What follows are calculated Fermi velocity and lattice parameter c for 10 crystals of space group Pmm2 that contain molybdenum. I did the calculations in the unnamed code at the r2SCAN level. The mean atomic mass I list is simply worked out from the formula of each crystal.

| crystal | mean Fermi velocity (×10⁵ m/s) | mean atomic mass (u) | c (Å) |
|---|---|---|---|
| PtIrWMo | 5.621 | 166.77 | 4.8933 |
| TaPt2Mo | 5.506 | 166.77 | 4.9828 |
| AgIrWMo | 4.100 | 144.97 | 4.9578 |
| NbPt2Mo | 5.494 | 144.75 | 4.9933 |
| CuIrWMo | 4.311 | 133.89 | 4.8025 |
| AlPt2Mo | 3.677 | 128.27 | 4.8841 |
| AgPtMo2 | 4.245 | 123.71 | 5.0370 |
| CuPtMo2 | 4.091 | 112.63 | 4.8777 |
| NiPtMo2 | 3.544 | 111.42 | 4.8345 |
| VMoN2 | 3.888 | 43.73 | 4.8468 |

PtIrWMo comes out on top in Fermi velocity at 5.621 ×10⁵ m/s, while NiPtMo2 sits at the bottom with 3.544 ×10⁵ m/s. As far as I can see, Fermi velocity and mean atomic mass tend to rise together here. One case that goes against this is CuIrWMo and AgIrWMo: CuIrWMo has the higher Fermi velocity of the two (4.311 ×10⁵ m/s against 4.100 ×10⁵ m/s), yet its mean atomic mass of 133.89 u is lower than the 144.97 u of AgIrWMo.